### Crystals that contain hafnium: mean nearest-neighbour distance, minimum direct gap and density

The table lists mean nearest-neighbour distance, minimum direct gap and density for 12 crystals that contain hafnium, calculated with HSE06 in VASP 6.6.1.

\begin{tabular}{lrrrr}
\hline
crystal & structure & mean nearest-neighbour distance (Å) & minimum direct gap (eV) & density (g/cm³) \\
\hline
Li2HfF6 & P-31m & 2.01 & 10.075 & 5.140 \\
Sr2HfTiO6 & P4/mmm & 2.13 & 3.722 & 6.417 \\
Li2HfN2 & P-3m1 & 2.09 & 3.917 & 7.497 \\
Ba2HfTiO6 & P4mm & 2.13 & 4.114 & 7.279 \\
Sr2HfSe4 & I4/mmm & 2.71 & 1.243 & 5.421 \\
Zr2Hf2SeS7 & Cm & 2.55 & 1.134 & 4.928 \\
HfCd4SiO8 & P2/m & 2.03 & 2.814 & 7.741 \\
Ca2HfTiO6 & P4/mmm & 2.10 & 3.702 & 5.359 \\
HfZnN2 & I4\_1/amd & 2.18 & 2.888 & 10.028 \\
Ca2HfSe4 & I4/mmm & 2.64 & 1.007 & 4.895 \\
HfSe2 & Pca2\_1 & 2.63 & 1.870 & 8.248 \\
HfGeN2O & Cc & 1.82 & 4.841 & 5.776 \\
\hline
\end{tabular}

Crystals with a larger minimum direct gap tend to have a smaller mean nearest-neighbour distance. Ba2HfTiO6 and HfCd4SiO8 do not follow this tendency. Ba2HfTiO6 has the larger minimum direct gap (4.114 eV against 2.814 eV), but its mean nearest-neighbour distance is larger (2.13 Å against 2.03 Å). Of all entries, Sr2HfSe4 shows the largest mean nearest-neighbour distance (2.71 Å) and HfGeN2O the smallest (1.82 Å).